# Antimony-doped crystals that contain sulfur: distance to the site's neighbours and change in volume per atom

For 10 antimony-doped crystals that contain sulfur, the distance to the site's neighbours and change in volume per atom were calculated with CHGNet 0.3.0+D3(BJ), using the chgnet package, and are listed in the table.

```
crystal,crystal structure,defect,mean distance to neighbours (Å),change in volume (%)
ZrHfSe2S2,P3m1,"Sb-doped, cell of 24 atoms",2.90,-2.269
W3MoSeS7,P3m1,"Sb-doped, cell of 48 atoms",2.81,-0.501
Mo2TeSeS2,P3m1,"Sb-doped, cell of 24 atoms",2.79,-0.860
Mo2Se3S,P3m1,"Sb-doped, cell of 24 atoms",2.79,-1.125
Mo3TeSe4S,Cm,"Sb-doped, cell of 27 atoms",2.74,0.302
WMoSe3S,P3m1,"Sb-doped, cell of 24 atoms",2.70,2.957
ZrSnSe2S2,P3m1,"Sb-doped, cell of 24 atoms",2.68,0.580
Cd3HgSeS3,P3m1,"Sb-doped, cell of 32 atoms",2.66,1.004
PtSn3S8,C2/m,"Sb-doped, cell of 24 atoms",2.66,0.633
SiSeS,P3m1,"Sb-doped, cell of 27 atoms",2.58,2.984
```

The distance to the site's neighbours ranges from 2.58 Å for Sb-doped SiSeS to 2.90 Å for Sb-doped ZrHfSe2S2. Crystals with a larger distance to the site's neighbours tend to have a smaller change in volume per atom. One exception is Sb-doped WMoSe3S. Its distance to the site's neighbours of 2.70 Å is larger than the 2.66 Å of Sb-doped PtSn3S8, but its change in volume per atom, 2.957 %, is larger than that of Sb-doped PtSn3S8, 0.633 %.